Table of density and volume per atom for crystals that contain hafnium

I calculated the density and volume per atom of 9 crystals that contain hafnium with PET-MAD-S 1.6 in UPET 0.3.1, and the table below lists the results. The column with mean atomic mass is taken from the formula, not from any calculation.

```
crystal     structure  density (g/cm³)  mean atomic mass (u)  volume per atom (Å³)
Hf3Ta2N5         C2/m             14.2                  96.7                  11.3
Hf4TiN5        I4/mmm             12.2                  83.2                  11.3
HfTiCu2Ge2       I4mm              9.1                  83.1                  15.2
Hf2Ti2CN3        Pmm2              9.7                  63.3                  10.8
Zr2HfSnS8         I-4              4.9                  61.3                  21.0
HfGe2N4        P2_1/m              6.6                  54.3                  13.6
Sr2HfTiO6        Amm2              6.3                  49.8                  13.1
Zr2HfGeO8          P1              6.9                  46.8                  11.2
ZrHfSi2O8         I-4              6.4                  37.8                   9.8
```

Where the density is higher, the mean atomic mass tends to be higher too, with some exceptions. An exception I find is Zr2HfGeO8, whose density (6.9 g/cm³) is higher than that of Zr2HfSnS8 (4.9 g/cm³) while its mean atomic mass (46.8 u) is lower than that of Zr2HfSnS8 (61.3 u). I find Zr2HfSnS8 less dense than Zr2HfGeO8 even though its atoms are heavier. This comes from the volume per atom, which is 21.0 Å³ for Zr2HfSnS8 and 11.2 Å³ for Zr2HfGeO8.